### Table of mean nearest-neighbour distance, maximum zone-centre phonon frequency without LO shift and minimum optical phonon frequency for crystals that contain titanium

My calculations with EAM in LAMMPS gave the mean nearest-neighbour distance, maximum zone-centre phonon frequency without LO shift and minimum optical phonon frequency of the 6 crystals that contain titanium shown in the table.

| crystal | structure | mean nearest-neighbour distance (Å) | max. phonon at Γ, no LO shift (cm⁻¹) | min. optical phonon at Γ (cm⁻¹) |
|---|---|---|---|---|
| TiTaW2 | Pmmm | 2.789 | 281.9 | 96.68 |
| TiTaAl4 | F222 | 2.793 | 294.3 | 47.23 |
| TiAg2Au | P4/mmm | 2.834 | 207.2 | 108.19 |
| TiW | Cmme | 2.744 | 281.8 | 63.69 |
| TiNi9Mo2 | R3m | 2.528 | 347.4 | −35.03 |
| TiMo3 | P2/m | 2.710 | 298.0 | 139.36 |

There is a rough trend in the table. The crystals with a larger mean nearest-neighbour distance usually have a lower maximum zone-centre phonon frequency without LO shift. For TiTaAl4 and TiW, the relation is reversed. The mean nearest-neighbour distance of TiTaAl4 is larger (2.793 Å against 2.744 Å), but its maximum zone-centre phonon frequency without LO shift is higher (294.3 cm⁻¹ against 281.8 cm⁻¹). I found the largest mean nearest-neighbour distance for TiAg2Au, at 2.834 Å, while the smallest belongs to TiNi9Mo2, at 2.528 Å.

The negative entries among the phonon frequencies are imaginary frequencies. Their presence tells me that this form of the structure is not stable.